We calculated the band gaps of 12 crystals that contain aluminium. The method was GLLB-SC, and the program was GPAW. The results fill the table below. The structures themselves were not relaxed here. That was done before, with PBE. The mean atomic mass is not a calculated result. It follows directly from each formula.

| crystal | structure | band gap (eV) | mean atomic mass (u) |
|---|---|---|---|
| Al2O3 | R-3c | 9.238 | 20.39 |
| NaAlO2 | R-3m | 8.447 | 20.49 |
| ScAl2N3 | Cm | 5.854 | 23.49 |
| ScAlN2 | P4/mmm | 2.331 | 24.99 |
| YAl5N6 | P3m1 | 4.296 | 25.65 |
| AlAsO4 | I-4 | 7.696 | 27.65 |
| Al2InN3 | Cmc2_1 | 3.654 | 35.13 |
| CaHfAl2O6 | Imm2 | 7.113 | 36.85 |
| BaZrAl2O6 | R32 | 5.638 | 37.85 |
| Al4SbAsP2 | Cm | 1.573 | 45.82 |
| Al2Cu2SbPCl2 | C2 | 2.534 | 50.59 |
| AlGa5As6 | Cm | 0.851 | 68.76 |

As a rule, the band gap goes down as the mean atomic mass goes up. It is a tendency, not a law. The tendency does not hold for CaHfAl2O6 and ScAlN2. With 36.85 u against 24.99 u, CaHfAl2O6 has the higher mean atomic mass, but with 7.113 eV against 2.331 eV, its band gap is larger. AlAsO4 breaks the pattern too when set beside ScAl2N3. It has the higher mean atomic mass of the two, 27.65 u against 23.49 u. Its band gap of 7.696 eV is still larger than the 5.854 eV found for ScAl2N3. Al2O3 has the largest band gap in the table, at 9.238 eV. AlGa5As6 has the smallest, at 0.851 eV.